### Point defects in crystals that contain cobalt and their calculated maximum atomic spin moment and substitution energy

We consider 10 point defects in crystals that contain cobalt. Their maximum atomic spin moment and substitution energy, given in the table, are results of PBEsol calculations carried out in the unnamed plane-wave code.

```
crystal,crystal structure,defect,max. spin moment of an atom (μB),substitution energy (eV)
CoO,R-3m,"Li-doped, cell of 28 atoms",2.3,-3.1
MnCo2Ge,Heusler,"Al-doped, cell of 32 atoms",2.9,-0.5
GaFeCo2,Heusler,"Al-doped, cell of 32 atoms",2.8,-0.4
Co3Mo,P6_3/mmc,"W-doped, cell of 24 atoms",0.3,-0.1
LaCoO3,R-3c,"Ni-doped, cell of 40 atoms",1.1,0.4
CoMo3B3,Cmcm,"Mn-doped, cell of 42 atoms",0.6,0.5
Co3Ni3Pt2,Pmmm,"Ru-doped, cell of 32 atoms",1.9,0.7
LaTbCo4,F-43m,"Sr-doped, cell of 24 atoms",5.9,1.8
Ga4FeCo3,P4/mmm,"Hg-doped, cell of 32 atoms",1.9,2.2
FeCo2Si,Heusler,"Pb-doped, cell of 32 atoms",2.8,3.6
```

Of the crystals in the table, Sr-doped LaTbCo4 has the largest maximum atomic spin moment, at 5.9 μB, and W-doped Co3Mo the smallest, at 0.3 μB. In this table, the maximum atomic spin moment and the substitution energy show no clear relation to each other. The defects are taken to be neutral, and their energies refer to atoms exchanged with the pure elements.